None of the values in this table are measured. The formation energy and density of states near the Fermi level of these 18 crystals that contain lead come from r2SCAN calculations carried out in GPAW. One column is not a result of the calculations at all: the mean atomic mass is given by the formula.

<table>
<tr><th>crystal</th><th>structure</th><th>formation energy (eV/atom)</th><th>mean atomic mass (u)</th><th>DOS within 0.2 eV of the Fermi level (states/eV per atom)</th></tr>
<tr><td>GePb4C3</td><td>P-4m2</td><td>1.157</td><td>117.2</td><td>0.19</td></tr>
<tr><td>WPb2</td><td>P6_222</td><td>1.059</td><td>199.4</td><td>0.56</td></tr>
<tr><td>Si5Pb3</td><td>C222</td><td>0.411</td><td>95.3</td><td>0.43</td></tr>
<tr><td>Si3Ge2PbC2</td><td>Pm</td><td>0.377</td><td>57.6</td><td>0.03</td></tr>
<tr><td>SiGePb2</td><td>C2/m</td><td>0.267</td><td>128.8</td><td>0.35</td></tr>
<tr><td>MnCo2Pb</td><td>Heusler</td><td>0.175</td><td>95.0</td><td>0.64</td></tr>
<tr><td>GeSn2Pb3</td><td>Cm</td><td>0.129</td><td>155.3</td><td>0.16</td></tr>
<tr><td>SnPb3</td><td>P-4m2</td><td>0.128</td><td>185.1</td><td>0.21</td></tr>
<tr><td>Ga5Pb3</td><td>C222</td><td>0.125</td><td>121.3</td><td>0.42</td></tr>
<tr><td>Pb4CI4</td><td>I4/mmm</td><td>-0.019</td><td>149.8</td><td>0.32</td></tr>
<tr><td>ZnPbTe2</td><td>R-3m</td><td>-0.330</td><td>131.9</td><td>0.12</td></tr>
<tr><td>HgPb2Te2Se</td><td>I4mm</td><td>-0.368</td><td>158.2</td><td>0.38</td></tr>
<tr><td>Li4PbP2</td><td>R-3m</td><td>-0.448</td><td>42.4</td><td>0.30</td></tr>
<tr><td>Ba3Al2Pb2</td><td>Immm</td><td>-0.598</td><td>125.8</td><td>0.32</td></tr>
<tr><td>Al3Pd4Pb</td><td>R3</td><td>-0.650</td><td>89.2</td><td>0.20</td></tr>
<tr><td>PdPb2O3</td><td>Immm</td><td>-0.846</td><td>94.8</td><td>0.10</td></tr>
<tr><td>CoWPb2O6</td><td>Fm-3m</td><td>-1.648</td><td>75.3</td><td>0.47</td></tr>
<tr><td>TiVPb2O6</td><td>P4/mmm</td><td>-2.271</td><td>60.9</td><td>0.19</td></tr>
</table>

Of all the crystals listed, MnCo2Pb has the highest density of states near the Fermi level (0.64 states/eV per atom) and Si3Ge2PbC2 the lowest (0.03 states/eV per atom). If you look for a link between density of states near the Fermi level and mean atomic mass in these data, you will not find a clear one. The mean density of states near the Fermi level is 0.18 states/eV per atom for the 4 crystals that contain germanium and 0.33 states/eV per atom for all the others.